We calculated the volume per atom and density of 13 crystals of the NiAs type with PET-OMat-S, using UPET 0.3.1, and collect the results here. The column with the mean atomic mass needs no calculation, since it follows from the formula.

<table>
<tr><th>crystal</th><th>mean atomic mass (u)</th><th>volume per atom (Å³)</th><th>density (g/cm³)</th></tr>
<tr><td>CoIr</td><td>125.6</td><td>12.936</td><td>16.119</td></tr>
<tr><td>NbP</td><td>61.9</td><td>16.107</td><td>6.386</td></tr>
<tr><td>VP</td><td>41.0</td><td>13.267</td><td>5.126</td></tr>
<tr><td>PtS</td><td>113.6</td><td>16.890</td><td>11.166</td></tr>
<tr><td>MnSe</td><td>67.0</td><td>19.122</td><td>5.814</td></tr>
<tr><td>MnN</td><td>34.5</td><td>8.402</td><td>6.813</td></tr>
<tr><td>ZnSe</td><td>72.2</td><td>19.551</td><td>6.130</td></tr>
<tr><td>TaSb</td><td>151.4</td><td>23.207</td><td>10.830</td></tr>
<tr><td>CrN</td><td>33.0</td><td>8.217</td><td>6.669</td></tr>
<tr><td>CoTe</td><td>93.3</td><td>17.484</td><td>8.858</td></tr>
<tr><td>ZnIr</td><td>128.8</td><td>17.613</td><td>12.143</td></tr>
<tr><td>PdTe</td><td>117.0</td><td>22.042</td><td>8.815</td></tr>
<tr><td>InAu</td><td>155.9</td><td>23.561</td><td>10.987</td></tr>
</table>

The volume per atom spans from 8.217 Å³ for CrN to 23.561 Å³ for InAu. Crystals with a higher mean atomic mass mostly have a larger volume per atom as well, though the trend is not strict. The trend does not hold for CoIr and MnSe. With 125.6 u against 67.0 u, CoIr has the higher mean atomic mass, and still its volume per atom, at 12.936 Å³, is smaller than that of MnSe, at 19.122 Å³.